I ran PBE calculations in ABINIT for 10 crystals of space group P6_3/mmc, and the table collects their density and volume per atom.

| crystal | density (g/cm³) | volume per atom (Å³) |
|---|---|---|
| RbF | 3.04 | 28.5 |
| Ge | 5.04 | 23.9 |
| KNbS2 | 3.99 | 20.4 |
| LiTaS2 | 5.55 | 18.8 |
| TaC | 12.13 | 13.2 |
| Ti2CS | 4.64 | 12.5 |
| YAlO3 | 4.53 | 12.0 |
| AlInO3 | 5.61 | 11.2 |
| Li3N | 1.67 | 8.7 |
| CaReH9 | 4.25 | 8.4 |

Volume per atom does not follow density in any obvious way in these data. I use the relation density = mean atomic mass / volume per atom throughout. In u and Å³, the result times 1.6605 is the density in g/cm³.